A table of transverse speed of sound and linear thermal expansion coefficient at 300 K for crystals that contain hafnium

For each of 17 crystals that contain hafnium, we calculated the transverse speed of sound and linear thermal expansion coefficient at 300 K with PET-OMAD-S, using UPET, and the results are collected in the table below.

| crystal | structure | transverse speed of sound (km/s) | linear thermal expansion at 300 K (×10⁻⁶/K) |
|---|---|---|---|
| HfGaNi2 | Heusler | 1.79 | 14 |
| Hf2Cu | I4/mmm | 1.89 | 11 |
| Hf4SiGe3S4 | I-42m | 2.91 | 9 |
| HfZn3 | Cu3Au type | 2.28 | 9 |
| Hf4Si3GeS4 | I-42m | 3.16 | 8 |
| HfTi2CN2 | I4/mmm | 4.46 | 7 |
| Hf2TiC3 | P-3m1 | 3.97 | 7 |
| HfS2 | Fd-3m | 2.20 | 7 |
| Hf2NbC2N | I4mm | 3.75 | 7 |
| MgHf2B6 | R-3m | 4.69 | 7 |
| HfC | rock salt | 3.52 | 7 |
| Hf3TiC4 | Pm-3m | 3.77 | 7 |
| Hf4C3N | Pm-3m | 3.61 | 6 |
| Hf3NbC4 | Pm-3m | 3.73 | 6 |
| Hf2TaC3 | P-3m1 | 3.58 | 6 |
| ZrHf2C3 | P-3m1 | 3.78 | 5 |
| HfTiB4 | Pmmm | 5.21 | 5 |

A higher transverse speed of sound and a smaller linear thermal expansion coefficient at 300 K tend to go together in these crystals, even if not every crystal fits the pattern. HfTi2CN2 and Hf4C3N are an example that does not fit. Although the transverse speed of sound of HfTi2CN2 is higher (4.46 km/s, versus 3.61 km/s for Hf4C3N), its linear thermal expansion coefficient at 300 K is larger (7 ×10⁻⁶/K, versus 6 ×10⁻⁶/K). Hf2TiC3 and Hf2TaC3 likewise do not follow this pattern. With 3.97 km/s, Hf2TiC3 has a higher transverse speed of sound than Hf2TaC3, which has 3.58 km/s, but the linear thermal expansion coefficient at 300 K of Hf2TiC3 (7 ×10⁻⁶/K) is larger than that of Hf2TaC3 (6 ×10⁻⁶/K).